The calculations used revPBE+D3(BJ) as implemented in VASP 6.6.1. They were carried out for 8 films with (11-20) faces. The table gives the resulting ionisation energy and electron affinity. The geometries come from a prior relaxation with PBEsol.

| crystal | crystal structure | film | ionisation energy (eV) | electron affinity (eV) |
|---|---|---|---|---|
| KHgSb(11-20) | P6_3/mmc | 7.2 Å | 3.7 | 3.4 |
| Li2AlAuAs2(11-20) | R3m | 8.5 Å | 3.9 | 3.3 |
| CaLiGaAs2(11-20) | P3m1 | 8.3 Å | 4.0 | 3.3 |
| Al4SbAsP2(11-20) | R3m | 6.0 Å | 5.0 | 5.0 |
| GaInN2(11-20) | P3m1 | 6.7 Å | 5.3 | 4.3 |
| GaInP2(11-20) | P3m1 | 8.0 Å | 5.3 | 3.6 |
| AlAuTe2(11-20) | R3m | 4.5 Å | 5.4 | 3.3 |
| Ca2BrCl3(11-20) | P-6m2 | 11.8 Å | 6.2 | 1.8 |

The highest ionisation energy in the table belongs to Ca2BrCl3(11-20), with 6.2 eV. The lowest belongs to KHgSb(11-20), with 3.7 eV. The electron affinities and the ionisation energies of these crystals appear unrelated. The mean ionisation energy is 4.3 eV for the 3 crystals that contain arsenic. For the rest it is 5.2 eV.